Using GPAW at the PBEsol+D3(BJ) level, we obtain the minimum direct gap and ionisation energy for 12 sheets that contain bismuth. The table below summarizes them. All structures enter these calculations after a prior relaxation with PBE+D3(BJ).

| crystal | form | minimum direct gap (eV) | ionisation energy (eV) |
|---|---|---|---|
| BiSb3Te6 | 3 layers | 0.28 | 4.721 |
| Bi2Sb2Te3S3 | 2 layers | 0.47 | 5.118 |
| Bi4Sb2Te9 | 2 layers | 0.53 | 4.745 |
| Bi2Sb4Te3Se6 | 2 layers | 0.53 | 5.079 |
| Bi2Te3 | 2 layers | 0.60 | 4.869 |
| Bi2TeSe2 | 3 layers | 0.62 | 5.283 |
| CaBiS2F | single layer | 0.67 | 4.973 |
| BiSbS3 | single layer | 1.23 | 5.951 |
| BiI3 | 4 layers | 2.33 | 6.106 |
| LiBiBr4 | single layer | 2.65 | 6.987 |
| LiBiCl4 | 2 layers | 3.00 | 7.431 |
| BiClO | 2 layers | 3.07 | 7.469 |

The minimum direct gap spans a range from 0.28 eV for BiSb3Te6 to 3.07 eV for BiClO. The table shows a general tendency for the minimum direct gap to rise as the ionisation energy rises.

Compare Bi2Sb2Te3S3 with Bi2Te3. The ionisation energy of Bi2Sb2Te3S3 is higher (5.118 eV against 4.869 eV), while its minimum direct gap is smaller (0.47 eV against 0.60 eV). The mean minimum direct gap is 0.51 eV among the 6 crystals that contain tellurium and 2.16 eV among the others.